All the values in the table below come from calculations, not measurements: r2SCAN in the unnamed plane-wave code was used to work out the outward shift of the neighbours, defect formation energy and maximum shift of a host atom of 13 aluminium vacancies.

```
crystal      crystal structure                                                defect  mean outward shift of neighbours (Å)  defect formation energy (eV)  max. shift of a host atom (Å)
ThAl3                 P6_3/mmc                          Al vacancy, cell of 23 atoms                                −0.014                          0.86                          0.055
TiAl2                     Cmmm            Al vacancy (site 1 of 3), cell of 35 atoms                                −0.015                          1.38                          0.070
Al4CuPt3                    R3  Al vacancy (next to 2 Cu and 5 Pt), cell of 31 atoms                                −0.005                          1.60                          0.166
TiAl2Ag                 P4/mmm                          Al vacancy, cell of 31 atoms                                −0.012                          1.75                          0.110
Al2Cu             antifluorite                          Al vacancy, cell of 47 atoms                                 0.001                          2.05                          0.026
Al2CuIr                   Cmme           Al vacancy (12-fold site), cell of 31 atoms                                −0.048                          2.31                          0.263
CrAl                    P4/nmm                          Al vacancy, cell of 31 atoms                                −0.028                          2.60                          0.122
Ti3Ta3Al2C4               P3m1  Al vacancy (next to 6 Al and 6 Ti), cell of 47 atoms                                −0.005                          3.22                          0.077
NbAlCo2                Heusler                          Al vacancy, cell of 31 atoms                                 0.014                          4.44                          0.047
Al3AsP2                   P3m1            Al vacancy (next to 4 P), cell of 23 atoms                                 0.068                          5.22                          0.084
ScAlN2                  Pna2_1                          Al vacancy, cell of 31 atoms                                 0.172                          9.55                          0.298
Al3InO6                     R3            Al vacancy (site 1 of 3), cell of 39 atoms                                 0.220                         12.39                          0.478
MgAl2O4                 spinel                          Al vacancy, cell of 27 atoms                                 0.201                         12.79                          0.231
```

Of the crystals in the table, the Al vacancy in Al3InO6 has the largest outward shift of the neighbours, at 0.220 Å, and the Al vacancy in Al2CuIr has the smallest, at −0.048 Å. The defect formation energy and the outward shift of the neighbours tend to rise together in this table, although not without exception. Compared with the Al vacancy in Al4CuPt3, the Al vacancy in CrAl has the higher defect formation energy (2.60 eV against 1.60 eV), yet its outward shift of the neighbours of −0.028 Å is smaller than the −0.005 Å of the Al vacancy in Al4CuPt3. We see this again for the Al vacancy in Al2CuIr and the Al vacancy in ThAl3. Here the Al vacancy in Al2CuIr has the higher defect formation energy, 2.31 eV compared with 0.86 eV for the Al vacancy in ThAl3. Even so, its outward shift of the neighbours is smaller, at −0.048 Å as opposed to −0.014 Å.